Calculated values of the work function and mean nearest-neighbour distance are reported for 7 films that contain scandium. The unnamed code was used throughout, with PBEsol as the method.

```
crystal          crystal structure                     film  work function (eV)  mean nearest-neighbour distance (Å)
ScAs(001)                rock salt                   10.8 Å               4.346                               2.6677
Lu2Sc3As5(001)                   –  14 Å, Lu at the surface               4.161                               2.6993
Sc3Ti2As5(001)                   –  14 Å, Ti at the surface               4.137                               2.5803
Y2Sc3As5(001)                    –   14 Å, Y at the surface               3.977                               2.7001
LaMg4ScZn4(100)                  –   9 Å, Sc at the surface               3.610                               2.6830
Sc2Hf4Ta9(001)                   –   9 Å, Sc at the surface               3.245                               2.7398
Th3Sc2N5(001)                    –  13 Å, Sc at the surface               2.898                               2.2483
```

Among the crystals considered, Sc2Hf4Ta9(001) has the largest mean nearest-neighbour distance, at 2.7398 Å, while the smallest mean nearest-neighbour distance, 2.2483 Å, is obtained for Th3Sc2N5(001). For the crystals in the table, the work function gives no clear indication of the mean nearest-neighbour distance.